Here are the volume per atom and elastic constant C12 of 10 crystals of four elements, as obtained from MACE-MPA-0 calculations with MACE.

```
crystal      structure  volume per atom (Å³)  C12 (GPa)
HfTa2NbN4         P3m1                 10.95      244.7
HfMoCN             P-6                 11.89      243.7
CsLaHf2O6       P4/mmm                 14.49      102.5
Cu3AgPd2Sn2        R3m                 16.04       98.5
Ti2NiPtSn2         R3m                 18.88       97.1
ScTaSi2O8        I-4m2                 10.75       78.4
Al3GaIn4P8        P3m1                 23.58       63.6
LiCrAsBr          P3m1                 19.74       29.8
Ba6SiTeN2        P-6m2                 32.05       21.0
MgZn2CdTe4       P-4m2                 32.68       18.2
```

MgZn2CdTe4 sits at the low end with an elastic constant C12 of 18.2 GPa, and HfTa2NbN4 at the high end with 244.7 GPa. There is a tendency for the volume per atom to be smaller where the elastic constant C12 is higher. Compare CsLaHf2O6 with ScTaSi2O8: at 102.5 GPa against 78.4 GPa, the elastic constant C12 of CsLaHf2O6 is higher, while its volume per atom of 14.49 Å³ is larger than the 10.75 Å³ of ScTaSi2O8.